# Calculated values: minimum optical phonon frequency, mean nearest-neighbour distance and bulk modulus of crystals that contain tungsten

For 8 crystals that contain tungsten, the table gives the minimum optical phonon frequency, mean nearest-neighbour distance and bulk modulus as calculated with PBEsol in VASP 6.6.1.

| crystal | structure | min. optical phonon at Γ (cm⁻¹) | mean nearest-neighbour distance (Å) | bulk modulus (GPa) |
|---|---|---|---|---|
| PdW2B2 | Immm | 123.52 | 2.070 | 318.5 |
| Co2WMo | Cmmm | 69.27 | 2.605 | 295.7 |
| WMoSiC | P3m1 | 168.66 | 2.279 | 287.8 |
| Ta3Ru2W | P4/mmm | 81.12 | 2.722 | 270.5 |
| TaNbW2Si8 | Cmm2 | 104.35 | 2.630 | 209.5 |
| VWSi | half-Heusler | 216.66 | 2.532 | 164.3 |
| Sr2WO4 | I4/mmm | 97.73 | 2.122 | 157.1 |
| WSi2O6 | C222 | 60.34 | 1.656 | 77.5 |

In the table, the highest minimum optical phonon frequency belongs to VWSi (216.66 cm⁻¹) and the lowest minimum optical phonon frequency to WSi2O6 (60.34 cm⁻¹). In this set, the bulk modulus does not follow the minimum optical phonon frequency in any clear way.